### Values of density of states near the Fermi level and work function in films with (11-20) faces

The table below lists the density of states near the Fermi level and work function of 20 films with (11-20) faces, all calculated with r2SCAN in GPAW. Before these calculations, the structures were relaxed with PBE, which is a different method from the one used for the values here.

```
crystal,crystal structure,film,DOS within 0.2 eV of the Fermi level (states/eV per atom),work function (eV)
TiAl(11-20),WC type,5.8 Å,0.522,3.465
GaSe(11-20),NiAs type,13.4 Å,0.189,4.980
LiHfGa(11-20),P-6m2,11.0 Å,0.905,4.036
YGa2(11-20),P6/mmm,10.6 Å,0.595,4.398
WMo2N3(11-20),–,"9 Å, W at the surface",0.586,4.686
TaVC(11-20),P3m1,6.1 Å,0.900,3.592
MoN(11-20),–,"9 Å, Mo at the surface",0.558,4.337
Li3GaIn(11-20),–,"9 Å, In at the surface",0.277,3.866
Ca2P(11-20),R-3m,10.4 Å,0.330,2.931
MoB2(11-20),R-3m,6.0 Å,0.420,4.812
BaCaSi4(11-20),–,"8 Å, Ba at the surface",0.311,2.862
CaSi2(11-20),–,"8 Å, Ca at the surface",0.314,3.873
Si5C(11-20),P3m1,5.4 Å,0.248,4.987
SrAlGe(11-20),P-6m2,8.7 Å,0.456,3.815
LiCuPb(11-20),P6_3/mmc,4.7 Å,0.516,3.978
AlCu(11-20),R-3m,8.3 Å,0.416,4.537
Si2GeC(11-20),R3m,6.9 Å,0.232,4.601
HfGa(11-20),WC type,7.8 Å,0.748,3.152
CaAlSi(11-20),P-6m2,6.3 Å,0.488,4.078
NbN(11-20),WC type,8.9 Å,0.524,4.155
```

I could not find any clear connection between the density of states near the Fermi level and the work function in these crystals. The 5 crystals that contain silicon have a mean density of states near the Fermi level of 0.319 states/eV per atom, the others one of 0.529 states/eV per atom. The density of states near the Fermi level is almost identical for BaCaSi4(11-20) and CaSi2(11-20), at 0.311 states/eV per atom and 0.314 states/eV per atom. Their work function is not: 2.862 eV for BaCaSi4(11-20) and 3.873 eV for CaSi2(11-20). LiHfGa(11-20) has the highest density of states near the Fermi level in the table, at 0.905 states/eV per atom. The lowest density of states near the Fermi level belongs to GaSe(11-20), at 0.189 states/eV per atom.